Below are the electron affinity, ionisation energy and band gap of 11 single layers. All values come from r2SCAN calculations run in the unnamed plane-wave code. The crystal structures were relaxed beforehand with PBE.

| crystal | electron affinity (eV) | ionisation energy (eV) | band gap (eV) |
|---|---|---|---|
| MgAu2SiS4 | 3.312 | 5.63 | 2.321 |
| ZnAu2SiS4 | 3.432 | 5.48 | 2.050 |
| PtSe2 | 4.420 | 6.03 | 1.609 |
| FeAu2SiS4 | 4.447 | 5.21 | 0.766 |
| Au2HgSiS4 | 4.501 | 5.72 | 1.214 |
| Sc4Te4SeS | 4.865 | 5.47 | 0.608 |
| Sc4Te5Se | 4.895 | 5.51 | 0.620 |
| Hf4Se7S | 4.975 | 5.94 | 0.967 |
| Zr4Se7S | 5.176 | 6.01 | 0.831 |
| Zn2CuI6 | 5.564 | 5.71 | 0.145 |
| HfSn2SeS5 | 5.606 | 6.50 | 0.897 |

The band gap and the electron affinity tend to move in opposite directions: a larger band gap usually goes with a smaller electron affinity. The tendency does not hold for HfSn2SeS5 and Sc4Te4SeS. Although the band gap of HfSn2SeS5, 0.897 eV, is larger than that of Sc4Te4SeS, 0.608 eV, its electron affinity of 5.606 eV is larger than the 4.865 eV of Sc4Te4SeS. At 2.321 eV, the band gap of MgAu2SiS4 is the largest in the table. The smallest is that of Zn2CuI6, at 0.145 eV.